# Calculated volume per atom, net spin moment per atom and formation energy for crystals of three elements

This report covers 14 crystals of three elements. Their volume per atom, net spin moment per atom and formation energy were obtained from PBE calculations carried out with VASP 6.6.1. The mean atomic mass is not a calculated property here. It is taken straight from the composition given by the formula.

```
crystal    structure  mean atomic mass (u)  volume per atom (Å³)  net moment per atom (μB)  formation energy (eV/atom)
KCoO2          I-42d                 32.51                  15.1                       0.0                       -1.24
ZrNiAs          Pnma                 74.95                  15.5                       0.0                       -0.90
LuMnSi          Pnma                 86.00                  17.4                       0.0                       -0.56
Sr2Mn6As5     I4/mmm                 67.65                  19.9                       0.0                       -0.47
Lu4Fe3B6        C2/m                 71.71                  13.0                       0.0                       -0.44
Cr2RhB2         Pnnm                 45.70                   9.7                       0.0                       -0.36
Hf2Co21B6      Fm-3m                 57.22                  10.1                       0.7                       -0.30
FeCoB             Cm                 41.86                   8.9                       1.0                       -0.28
MnZnNi2         Pmmm                 59.43                  12.2                       1.1                       -0.16
Mn3Co4Ge6       Cmm2                 64.33                  13.4                       0.0                       -0.14
Y5Fe8Ni2         I-4                 67.25                  16.1                       1.0                       -0.14
Fe2Co3Ni3       P4mm                 58.07                  11.1                       1.5                       -0.05
Cd3FeAg12       Pmm2                105.47                  18.1                       0.2                        0.05
KCo4Ge2       I4/mcm                 60.01                  15.4                       0.7                        0.08
```

Crystals with a larger net spin moment per atom tend to have a higher formation energy as well, though this is not a strict rule. Compare MnZnNi2 with Cd3FeAg12. Although MnZnNi2 has a larger net spin moment per atom (1.1 μB versus 0.2 μB), its formation energy is lower (-0.16 eV/atom versus 0.05 eV/atom). Sorted from the highest formation energy to the lowest formation energy, the list starts with KCo4Ge2 at 0.08 eV/atom and ends with KCoO2 at -1.24 eV/atom.